**Crystals of space group R-3m compared by elastic constant C11, Poisson's ratio, elastic constant C13 and elastic constant C12**

Each row of the table belongs to one of 9 crystals of space group R-3m and shows its elastic constant C11, Poisson's ratio, elastic constant C13 and elastic constant C12, as VASP 6.6.1 calculates them with r2SCAN.

| crystal | C11 (GPa) | Poisson's ratio | C13 (GPa) | C12 (GPa) |
|---|---|---|---|---|
| MoB3 | 626 | 0.17 | 161.56 | 102.0 |
| Sc3AlN4 | 446 | 0.21 | 93.85 | 126.7 |
| AlNi | 254 | 0.31 | 90.80 | 109.6 |
| Rh3Si2Se2 | 217 | 0.29 | 86.36 | 81.8 |
| GaAgO2 | 262 | 0.36 | 80.49 | 94.0 |
| Rh3Ge2Se2 | 198 | 0.29 | 75.99 | 76.8 |
| Ir3Pb2Se2 | 184 | 0.29 | 61.31 | 81.7 |
| MnS | 148 | 0.26 | 51.83 | 49.9 |
| K4CdAs2 | 29 | 0.29 | 7.52 | 9.6 |

The lowest elastic constant C11 belongs to K4CdAs2 (29 GPa), the highest elastic constant C11 to MoB3 (626 GPa). As a rule, the elastic constant C11 is higher where the elastic constant C13 is higher. The tendency does not hold for AlNi and GaAgO2. Although AlNi has a higher elastic constant C13 (90.80 GPa against 80.49 GPa), its elastic constant C11 is lower than that of GaAgO2 (254 GPa against 262 GPa).